### Tellurium-doped crystals and their calculated substitution energy and gap between filled and empty levels

Here are 10 tellurium-doped crystals with their substitution energy and gap between filled and empty levels. Every value comes from a rev-vdW-DF2 calculation in VASP 6.6.1.

```
crystal    crystal structure                      defect  substitution energy (eV)  gap between filled and empty levels (eV)
InI                     Cmcm  Te-doped, cell of 24 atoms                      1.59                                      0.00
InBr                    Cmcm  Te-doped, cell of 24 atoms                      1.89                                      0.00
SbSeI                 P2_1/c  Te-doped, cell of 36 atoms                      1.67                                      0.00
BiSI                    Pnma  Te-doped, cell of 24 atoms                      1.87                                      0.15
SnSe2              CdI2 type  Te-doped, cell of 27 atoms                      0.47                                      0.22
Hf2Se3S                   Pm  Te-doped, cell of 24 atoms                      0.88                                      0.28
Ga3InSe4                P3m1  Te-doped, cell of 32 atoms                      0.51                                      0.39
W3MoSe4S4               Pmm2  Te-doped, cell of 24 atoms                      0.96                                      0.65
WMoSe3S                 P3m1  Te-doped, cell of 24 atoms                      0.75                                      0.68
PbSe                    Cmcm  Te-doped, cell of 24 atoms                      0.45                                      0.73
```

Looking at substitution energy, the range runs from 0.45 eV for Te-doped PbSe up to 1.89 eV for Te-doped InBr. Crystals with a larger gap between filled and empty levels tend to have a lower substitution energy, though not in every case. Te-doped W3MoSe4S4 breaks this: its gap between filled and empty levels is larger than that of Te-doped SnSe2, 0.65 eV against 0.22 eV, yet its substitution energy is higher, 0.96 eV against 0.47 eV. Te-doped BiSI and Te-doped InI break the trend too: Te-doped BiSI has the larger gap between filled and empty levels, 0.15 eV against 0.00 eV, yet its substitution energy is higher, 1.87 eV against 1.59 eV. The 7 crystals that contain selenium have a mean substitution energy of 0.81 eV. For the others it is 1.78 eV.